## Mean nearest-neighbour distance and surface energy for films with (100) faces that contain copper

The mean nearest-neighbour distance and surface energy given below for 13 films with (100) faces that contain copper were obtained from MEAM calculations performed with LAMMPS 22 Jul 2025.

\begin{tabular}{lrrrr}
\hline
crystal & crystal structure & film & mean nearest-neighbour distance (Å) & surface energy (J/m²) \\
\hline
NiCu(100) & C2/m & 4.0 Å & 2.44 & 1.3 \\
Cu5Pt(100) & C2/m & 5.2 Å & 2.53 & 1.3 \\
NiCu5(100) & C2/m & 6.1 Å & 2.50 & 1.2 \\
Ni3Cu(100) & I4/mmm & 7.1 Å & 2.47 & 1.7 \\
Ni2Cu5(100) & C2/m & 12.3 Å & 2.49 & 1.4 \\
Cu5Pd(100) & C2/m & 12.7 Å & 2.51 & 1.0 \\
CoCu4(100) & C2/m & 10.9 Å & 2.51 & 1.4 \\
Ni3Cu4(100) & C2/m & 4.1 Å & 2.43 & 1.4 \\
CoCu(100) & C2/m & 16.4 Å & 2.49 & 1.4 \\
CuPd3(100) & I4/mmm & 3.8 Å & 2.53 & 1.6 \\
CoCu2(100) & I4/mmm & 4.9 Å & 2.46 & 1.6 \\
Cu2Pd5(100) & C2/m & 5.5 Å & 2.50 & 1.3 \\
Cu2Pt(100) & C2/m & 15.8 Å & 2.56 & 1.9 \\
\hline
\end{tabular}

We find no consistent trend linking the surface energy to the mean nearest-neighbour distance among the entries listed.